Crystals of three elements and their longitudinal speed of sound, Poisson's ratio and volume per atom

Below you will find 14 crystals of three elements. Their longitudinal speed of sound, Poisson's ratio and volume per atom were computed with MACE-MPA-0 in MACE 0.3.16.

```
crystal                longitudinal speed of sound (km/s)  Poisson's ratio  volume per atom (Å³)
SrCd2Bi2 (P-3m1)                                    2.336             0.39                 33.14
NiReBi (half-Heusler)                               3.223             0.45                 18.36
ScNiPt4 (Cmmm)                                      4.203             0.36                 16.82
TaNbRu2 (Pmmm)                                      4.900             0.37                 16.03
LaBi3O8 (Cm)                                        3.998             0.30                 15.48
VZnO3 (Cmcm)                                        6.147             0.40                 14.69
Y4AlN5 (C2/m)                                       7.249             0.26                 13.63
Fe3Co2Ni (P2/m)                                     6.028             0.32                 11.70
Fe6Ge2B (P-62m)                                     5.529             0.31                 11.20
IrRu3O8 (Cmmm)                                      6.650             0.35                 10.99
Ti4TaC5 (I4/mmm)                                    9.133             0.20                 10.38
TaW2N3 (Cm)                                         6.200             0.33                 10.22
ScAl3N4 (Pm-3m)                                    10.285             0.22                  9.45
Ti3CrN4 (Pm-3m)                                     8.318             0.27                  9.21
```

SrCd2Bi2 comes out on top in volume per atom, at 33.14 Å³, while Ti3CrN4 sits at the bottom with 9.21 Å³. If you compare pairs of crystals, the one with the higher longitudinal speed of sound mostly has the smaller volume per atom.

Compare VZnO3 with Fe6Ge2B: VZnO3 has a higher longitudinal speed of sound (6.147 km/s versus 5.529 km/s), and still its volume per atom of 14.69 Å³ is larger than the 11.20 Å³ of Fe6Ge2B. The 3 crystals that contain bismuth have a mean volume per atom of 22.33 Å³. For the others the mean is 12.21 Å³.